## Gap between filled and empty levels and maximum atomic spin moment of point defects in crystals that contain niobium

For 9 point defects in crystals that contain niobium, the gap between filled and empty levels and maximum atomic spin moment were calculated with LDA using VASP 6.6.1, and the results are collected in the table.

\begin{tabular}{lrrrr}
\hline
crystal & crystal structure & defect & gap between filled and empty levels (eV) & max. spin moment of an atom (μB) \\
\hline
NbAlO4 & Cmmm & As-doped, cell of 24 atoms & 0.048 & 0.34 \\
Li2NbBiO6 & R3 & Zr-doped, cell of 40 atoms & 0.000 & 0.11 \\
LiNbO3 & R3c & F interstitial, cell of 41 atoms & 0.439 & 0.35 \\
NaLiNb2O6 & R3 & Na-on-Nb antisite (site 2 of 2), cell of 40 atoms & 0.000 & 0.58 \\
TaNbO5 & Pm & N-doped, cell of 28 atoms & 0.411 & 0.47 \\
K2TaNbO6 & P4/mmm & O interstitial, cell of 31 atoms & 0.198 & 1.11 \\
Li2TaNbO6 & R3 & Nb vacancy, cell of 39 atoms & 0.000 & 0.78 \\
Ti2NbVO8 & Cm & Pb-doped, cell of 36 atoms & 0.000 & 1.36 \\
Mg2NbAlO6 & R3 & Si-doped, cell of 40 atoms & 0.069 & 0.21 \\
\hline
\end{tabular}

The values did not reveal any clear link between the gap between filled and empty levels and the maximum atomic spin moment.